This section turns to 10 crystals of space group P-6m2, whose densities of states near the Fermi level were computed with r2SCAN as implemented in VASP and are listed in the table that follows. The calculations start from crystal structures that had already been relaxed with PBE+D3(BJ). The column of mean atomic masses stands apart from the rest, as these values follow from the formula rather than from the calculations.

```
crystal	DOS within 0.2 eV of the Fermi level (states/eV per atom)	mean atomic mass (u)
WBiBr	0.71	157.6
TaBi2SbCl2	0.42	131.9
TaWTe2Se2	0.82	129.7
HfWSe4	0.13	113.0
TaReSe2S2	0.70	98.2
TaSbAs2Cl2	0.49	87.2
RuWAs2Cl2	0.43	84.3
TaSbP2Cl2	0.56	72.6
NbSeS	0.87	68.0
TaMoS4	0.37	67.5
```

For the crystals considered here, knowing the density of states near the Fermi level says little about the mean atomic mass, as no consistent relation between them can be seen. WBiBr and TaReSe2S2 share almost the same density of states near the Fermi level (0.71 states/eV per atom as against 0.70 states/eV per atom), and yet the mean atomic mass of WBiBr, 157.6 u, stands clearly apart from the 98.2 u of TaReSe2S2.